Values of band gap and effective hole mass are given for 13 crystals of space group R-3m. They were obtained from LDA calculations run in SIESTA 5.4.2. The atomic positions and cell shapes come from an earlier relaxation with PBEsol. Mean atomic masses are derived from the formulas, not from the calculations.

| crystal | band gap (eV) | mean atomic mass (u) | hole mass (mₑ) |
|---|---|---|---|
| Pb5Te2S3 | 0.393 | 139 | 0.112 |
| NaTlO2 | 0.612 | 65 | 1.110 |
| Ba3Zr2Nb2O12 | 2.014 | 51 | 1.318 |
| Y4GaN5 | 0.427 | 50 | 0.499 |
| Ba2SrZr2Nb2O12 | 2.021 | 49 | 1.314 |
| ScInN2 | 1.783 | 47 | 0.406 |
| GeC | 0.562 | 42 | 0.312 |
| Sc2AlInN4 | 1.262 | 36 | 0.633 |
| SiGe5N8 | 2.025 | 36 | 0.754 |
| Si3Ge3N8 | 2.490 | 30 | 0.809 |
| Al4GaN5 | 3.026 | 25 | 0.994 |
| TiSi3O8 | 4.163 | 22 | 1.447 |
| B | 1.419 | 11 | 0.285 |

The table shows a broad positive relation between band gap and effective hole mass: a larger band gap usually accompanies a larger effective hole mass. The trend does not hold for ScInN2 relative to NaTlO2: band gap 1.783 eV against 0.612 eV, effective hole mass 0.406 mₑ against 1.110 mₑ. The crystal with the larger band gap thus has the smaller effective hole mass. A further exception is Si3Ge3N8. Its band gap of 2.490 eV is larger than the 2.014 eV of Ba3Zr2Nb2O12, yet its effective hole mass of 0.809 mₑ is smaller than the 1.318 mₑ of Ba3Zr2Nb2O12.

Calculated with LDA, a band gap is usually smaller than the measured one.